Crystals of three elements: density, formation energy and volume per atom

We begin with a table of 8 crystals of three elements and their density, formation energy and volume per atom. The values come from calculations with LDA, carried out in the unnamed code. We should keep in mind that the mean atomic mass is taken from the formula. It is not a calculated result.

```
crystal,structure,density (g/cm³),mean atomic mass (u),formation energy (eV/atom),volume per atom (Å³)
Si2Ge3Sn,P3m1,4.732,65.5,0.07,22.97
LiAuSb,P-43m,8.615,108.6,-0.23,20.92
CdSn5Se6,Cmm2,6.407,98.3,-0.30,25.48
TaSiGe,I4mm,10.508,93.9,-0.36,14.84
Sc6C5N,C2/m,4.005,28.6,-0.56,11.88
Zr4Co7Ge6,Im-3m,8.771,71.4,-0.73,13.51
Ta2SeO3,P3m1,9.794,81.5,-2.08,13.81
Lu3GaO6,R3,9.555,69.1,-3.39,12.00
```

Of all the crystals listed, CdSn5Se6 has the largest volume per atom, at 25.48 Å³. The smallest volume per atom belongs to Sc6C5N, at 11.88 Å³. There is a tendency in the table for the formation energy to be higher where the volume per atom is larger. Ta2SeO3 and Sc6C5N are one example that goes against this tendency. Ta2SeO3 has the larger volume per atom (13.81 Å³ against 11.88 Å³), but its formation energy is lower: -2.08 eV/atom against -0.56 eV/atom. Although Sc6C5N and Lu3GaO6 differ little in volume per atom (11.88 Å³ against 12.00 Å³), their formation energies are clearly apart: -0.56 eV/atom against -3.39 eV/atom.

Volumes calculated with LDA tend to be slightly smaller than measured ones, which makes the densities slightly too high.